Sulfur-doped crystals: distance to the site's neighbours, change in volume per atom and maximum gap near the Fermi level

This table gives calculated distance to the site's neighbours, change in volume per atom and maximum gap near the Fermi level for 6 sulfur-doped crystals. All values come from r2SCAN calculations that we run in VASP.

| crystal | crystal structure | defect | mean distance to neighbours (Å) | change in volume (%) | max. gap near the Fermi level (eV) |
|---|---|---|---|---|---|
| AlGa4As5 | I-4 | S-doped, cell of 30 atoms | 2.4767 | 0.603 | 1.15 |
| KNa3I4 | Pm-3m | S-doped, cell of 32 atoms | 3.0686 | −1.315 | 4.00 |
| AlIn2N3 | P3m1 | S-doped, cell of 36 atoms | 2.4852 | 3.556 | 0.59 |
| CsAg2Br3 | Cmcm | S-doped, cell of 24 atoms | 2.4988 | −2.773 | 1.88 |
| InAlN2 | Cm | S-doped, cell of 36 atoms | 2.3889 | 3.748 | 1.50 |
| Li3PO4 | Pmn2_1 | S-doped, cell of 32 atoms | 1.9892 | 5.771 | 5.63 |

- The largest change in volume per atom we find is that of S-doped Li3PO4, 5.771 %, and the smallest change in volume per atom is that of S-doped CsAg2Br3, −2.773 %.
- Most crystals follow one pattern here: the larger the distance to the site's neighbours, the smaller the change in volume per atom.
- Compared with S-doped CsAg2Br3, S-doped KNa3I4 goes against the trend. It has a larger distance to the site's neighbours, 3.0686 Å instead of 2.4988 Å, and still its change in volume per atom of −1.315 % is larger than the −2.773 % of S-doped CsAg2Br3.
- With a distance to the site's neighbours of 2.4852 Å for S-doped AlIn2N3 and 2.4988 Å for S-doped CsAg2Br3, the two crystals are almost equal in this respect, yet the change in volume per atom is 3.556 % for S-doped AlIn2N3 and −2.773 % for S-doped CsAg2Br3.